The minimum optical phonon frequency and shear modulus in this table rest on calculations with SevenNet-l3i5 in SevenNet and cover 8 crystals of space group Pmm2.

| crystal | min. optical phonon at Γ (cm⁻¹) | shear modulus (GPa) |
|---|---|---|
| Zr2TeN | 86.7 | 29 |
| Al2In2Sb3P | 42.6 | 20 |
| Cu5PdSn2 | 71.1 | 21 |
| Au3Pd3Sn2 | 27.7 | 14 |
| Al4NiRh2Ir | 55.0 | 44 |
| AlCuAg2 | 62.5 | 20 |
| Ge7Pb | 40.2 | 20 |
| Zr2HfTiN4 | 119.6 | 127 |

A higher shear modulus generally goes along with a higher minimum optical phonon frequency in this table, although the trend is not strict. Al4NiRh2Ir runs against this trend. Its shear modulus is higher than that of Cu5PdSn2 (44 GPa against 21 GPa), yet its minimum optical phonon frequency is lower (55.0 cm⁻¹ against 71.1 cm⁻¹). The table places Zr2HfTiN4 at the top in minimum optical phonon frequency with 119.6 cm⁻¹ and Au3Pd3Sn2 at the bottom with 27.7 cm⁻¹.